**Crystals that contain selenium and their transverse speed of sound and Young's modulus**

For 15 crystals that contain selenium, this entry gives transverse speed of sound and Young's modulus as obtained from MACE-MPA-0 calculations in MACE.

```
crystal        structure  transverse speed of sound (km/s)  Young's modulus (GPa)
Ca4Se3O            Pm-3m                              3.12                  85.92
Ca4Se3SO12            Pm                              2.85                  73.82
Ge3Se2S            P-3m1                              2.52                  84.07
MgZn3Se4              Pm                              2.19                  57.26
HfW3Se8               P1                              2.04                  98.44
HfSn3Se4S4          R-3m                              1.92                  47.76
In2CuAsSe2         I-4m2                              1.90                  51.99
AlGa2InSe6            Cm                              1.88                  47.82
CeCu2BiSe2O2        P4mm                              1.82                  68.25
Zn2Cd2Te2SeS        Pmm2                              1.81                  45.52
Cu4Hg2GeSnSe8       Amm2                              1.71                  48.44
MgHgSe2             P3m1                              1.66                  40.25
Cs2Y2Hg2Se5S        Amm2                              1.62                  35.82
LaScTa2Se8            Cm                              1.62                  39.80
LuAlSe3             C2/m                              1.49                  36.50
```

Between LuAlSe3, at 1.49 km/s, and Ca4Se3O, at 3.12 km/s, lie all other transverse speeds of sound of the table. A higher Young's modulus goes, on the whole, with a higher transverse speed of sound. Against the trend, HfW3Se8 combines a higher Young's modulus than Ca4Se3SO12 (98.44 GPa versus 73.82 GPa) with a lower transverse speed of sound (2.04 km/s versus 2.85 km/s).

Such calculations leave open whether every crystal here can be made. Several are known only on paper.